# Calculated shear modulus and Debye temperature of crystals of four elements

Calculations with PBE in SIESTA 5.4.2 give the shear modulus and Debye temperature of the 14 crystals of four elements listed here.

```
crystal     structure  shear modulus (GPa)  elastic Debye temperature (K)
Cs2InBiBr6      Fm-3m                  7.1                         124.12
MgZnCd2Te4         Cm                 14.0                         172.02
Zn2Hg2Te3S       Pmm2                 19.4                         184.73
SrPbS2O6           Pm                 25.9                         306.30
MgZnAl4Se8      F-43m                 29.2                         304.85
Ba2LaNbO6       Fm-3m                 42.7                         349.69
Ba2LaNbO6        C2/m                 42.9                         349.38
HfZn4SnO8       F-43m                 46.9                         385.07
Na2LaLuO4       I-4m2                 49.6                         390.56
Li2TaNbO6          R3                 71.7                         521.41
Ba2LuNbO6       Fm-3m                 86.1                         467.95
NaLiNb2O4       P-3m1                 96.8                         630.02
Ba2NbAlO6       Fm-3m                 99.8                         560.95
NaLiTa2O4       P-3m1                101.2                         504.47
```

The Debye temperature ranges from 124.12 K for Cs2InBiBr6 to 630.02 K for NaLiNb2O4. As a rule, the crystals with the higher Debye temperature are also those whose shear modulus is higher. One counterexample is NaLiNb2O4, whose Debye temperature of 630.02 K is higher than that of NaLiTa2O4 (504.47 K), although its shear modulus, 96.8 GPa, is lower than the 101.2 GPa of NaLiTa2O4. The 10 crystals that contain oxygen have a mean Debye temperature of 446.58 K, compared with 196.43 K for the others. These calculations say nothing about whether each crystal can be made, and some of the crystals exist only on paper.